### Table of effective electron mass, band gap and volume per atom for crystals that contain cadmium

For 9 crystals that contain cadmium, effective electron mass, band gap and volume per atom were computed at the LDA level with CP2K, as listed below.

```
crystal             electron mass (mₑ)  band gap (eV)  volume per atom (Å³)
ZnCd3Te2Se2 (Cm)                 0.049          0.402                 28.76
MgCd2HgSe4 (I-42m)               0.051          0.474                 27.27
MgCdHgS3 (P3m1)                  0.083          0.560                 23.87
Cd3SeS2 (Cm)                     0.079          0.679                 25.42
CaCd2P2 (P-3m1)                  0.106          0.839                 21.18
Al2CdTe4 (I-4)                   0.294          1.719                 30.97
Mg3CdTe4 (Pm)                    0.132          1.728                 33.23
CaZn6CdS8 (P-42m)                0.169          1.854                 20.55
TiCdH2O4 (Pm)                    1.493          2.269                  9.10
```

As a rule, the entries with larger band gaps also show larger effective electron masses. The trend breaks for Cd3SeS2 and MgCdHgS3. Although the band gap of Cd3SeS2 is larger, at 0.679 eV against 0.560 eV, its effective electron mass of 0.079 mₑ is smaller than the 0.083 mₑ of MgCdHgS3. TiCdH2O4 has the largest effective electron mass in the table, 1.493 mₑ, and ZnCd3Te2Se2 the smallest, 0.049 mₑ.